Data brief: minimum direct gaps of crystals that contain nitrogen

Using VASP, HSE06 calculations were carried out for 9 crystals that contain nitrogen. The table holds their calculated minimum direct gaps. The calculations used structures relaxed beforehand with rVV10. The mean atomic mass column followed directly from each formula and was not calculated.

```
crystal      structure  minimum direct gap (eV)  mean atomic mass (u)
BN               P-6m2                    5.850                  12.4
BN                Fmm2                    5.892                  12.4
AlB3N4            Amm2                    4.219                  14.4
AlBN2            P-6m2                    3.668                  16.5
AlB2PN2             Cm                    2.419                  17.9
AlN               Fmm2                    3.145                  20.5
AlB2SbN2            Cm                    1.836                  33.1
GaN               Fmm2                    2.775                  41.9
Fe2As2Br3N3         P1                    1.028                  54.3
```

In general, the mean atomic mass was lower where the minimum direct gap was larger. AlN (minimum direct gap 3.145 eV, mean atomic mass 20.5 u) and AlB2PN2 (minimum direct gap 2.419 eV, mean atomic mass 17.9 u) did not fit: the crystal with the larger minimum direct gap had the higher mean atomic mass. The series BN (Fmm2) 5.892 eV, AlN 3.145 eV, GaN 2.775 eV differed in one element only, taken down a group, and the minimum direct gap dropped at each step. Averaged over the 6 crystals that contain boron, the minimum direct gap was 3.981 eV, against 2.316 eV for the rest. The minimum direct gap was largest for BN (Fmm2), with 5.892 eV, and smallest for Fe2As2Br3N3, with 1.028 eV.